Band gap, formation energy and volume per atom for a set of crystals that contain lithium

Below are calculated values of the band gap, formation energy and volume per atom for 10 crystals that contain lithium. The method is LDA, and the program is GPAW 26.7.0. The column with the mean atomic mass is not a computed result. It is derived from the formula.

| crystal | structure | mean atomic mass (u) | band gap (eV) | formation energy (eV/atom) | volume per atom (Å³) |
|---|---|---|---|---|---|
| LiAgAuSn | F-43m | 108 | 0.000 | −0.3312 | 17.01 |
| LiHg | CsCl type | 104 | 0.000 | −0.4694 | 16.57 |
| Li3ZnPt3Sn | Pmm2 | 99 | 0.000 | −0.4730 | 14.31 |
| Li6Zn2Pt6GeSn | Fmm2 | 96 | 0.000 | −0.4699 | 13.89 |
| LiAgS | half-Heusler | 49 | 0.246 | −0.6053 | 16.55 |
| LiMg2Sn | Cm | 44 | 0.000 | −0.1690 | 20.61 |
| Li4IN | R-3m | 28 | 1.619 | −0.8342 | 14.80 |
| Li2ClF | P4/mmm | 17 | 6.105 | −2.3932 | 12.13 |
| LiO | rock salt | 11 | 0.000 | −1.1144 | 7.83 |
| LiO | zinc blende | 11 | 0.000 | −0.8454 | 10.25 |

In most cases, a larger volume per atom goes with a higher formation energy. The tendency fails for LiAgS and Li6Zn2Pt6GeSn. Of the two, LiAgS has the larger volume per atom, with 16.55 Å³ against 13.89 Å³. But the formation energy of LiAgS is lower: −0.6053 eV/atom against −0.4699 eV/atom.

Densities from LDA are usually slightly too high. This is because the volumes are slightly smaller than measured.